### Table of calculated shear modulus and elastic constant C44 for crystals of four elements

The shear modulus and elastic constant C44 reported here for 15 crystals of four elements are calculated values. They were obtained with MACE 0.3.16, using MACE-MPA-0. The mean atomic mass is given for reference and is derived from the chemical formula alone.

| crystal | structure | shear modulus (GPa) | mean atomic mass (u) | C44 (GPa) |
|---|---|---|---|---|
| BaSr2Ti3O9 | P-3m1 | 107 | 40.0 | 101 |
| CaHfB4C4 | P4/m | 97 | 31.0 | 49 |
| Ca2ZrHfO6 | P4/mmm | 84 | 44.6 | 61 |
| KLaNb2O6 | P4/mmm | 65 | 46.0 | 47 |
| LaSc2AlO6 | R32 | 52 | 35.2 | 38 |
| SrZrAl2O6 | P-3m1 | 51 | 32.9 | 95 |
| Sc4ZnCdO8 | R3m | 50 | 34.7 | 31 |
| GaInAg2O4 | P-6m2 | 37 | 58.0 | 18 |
| BaPdSiGe2 | I4mm | 31 | 83.4 | 37 |
| GaNi4CuSe8 | F-43m | 27 | 71.4 | 34 |
| GaInSbAs | R3m | 22 | 95.3 | 19 |
| MgPbTeSe | R3m | 21 | 109.5 | 27 |
| ScGaCu2S4 | I-42m | 20 | 46.3 | 26 |
| Mg3Cu5SeS7 | P3m1 | 17 | 43.4 | 13 |
| MgSiSeC | R3m | 13 | 35.8 | 5 |

The shear modulus is highest for BaSr2Ti3O9 (107 GPa) and lowest for MgSiSeC (13 GPa). Where the shear modulus is higher, the elastic constant C44 is mostly higher too. One deviation from the trend is found when GaInAg2O4 is compared with MgPbTeSe: with a higher shear modulus (37 GPa against 21 GPa), GaInAg2O4 nevertheless has an elastic constant C44 that is lower (18 GPa against 27 GPa). Another deviation is observed for CaHfB4C4 and SrZrAl2O6. The higher shear modulus is obtained for CaHfB4C4 (97 GPa, against 51 GPa for SrZrAl2O6), but the elastic constant C44 of CaHfB4C4, 49 GPa, is lower than the value of 95 GPa obtained for SrZrAl2O6. A similar shear modulus does not imply a similar elastic constant C44, as the comparison of LaSc2AlO6 (52 GPa, 38 GPa) with SrZrAl2O6 (51 GPa, 95 GPa) shows.